This table collects calculated values of band gaps for 11 crystals of space group C2. The calculations used PBE as implemented in GPAW. The calculations start from structures relaxed with another method, PBEsol. The mean atomic mass in the table comes from the chemical formula, not from the calculations.

```
crystal        mean atomic mass (u)  band gap (eV)
Si2CO6                        18.24            6.3
SiS2                          30.74            2.2
Zr2HfTiSO7                    46.07            1.9
LiAl4Cu3O8                    27.09            1.3
ZrHfSn2Se8                    94.91            0.8
AlGaAg2Te2Se2                 90.70            0.7
Si3Ge5Sn2                     68.48            0.5
Ga3In5P8                      64.44            0.3
AlIn4Sb2As3                   95.45            0.0
HfCoNiSi2                     70.46            0.0
VZnAs                         63.75            0.0
```

For the 3 crystals that contain oxygen, the mean band gap is 3.2 eV. It is 0.6 eV for all other crystals. As a rule, a higher mean atomic mass goes with a smaller band gap, though the rule need not hold for every pair. ZrHfSn2Se8 and VZnAs form an exception. The mean atomic mass of ZrHfSn2Se8 (94.91 u) is higher than that of VZnAs (63.75 u). Even so, the band gap of ZrHfSn2Se8 (0.8 eV) is larger than that of VZnAs (0.0 eV).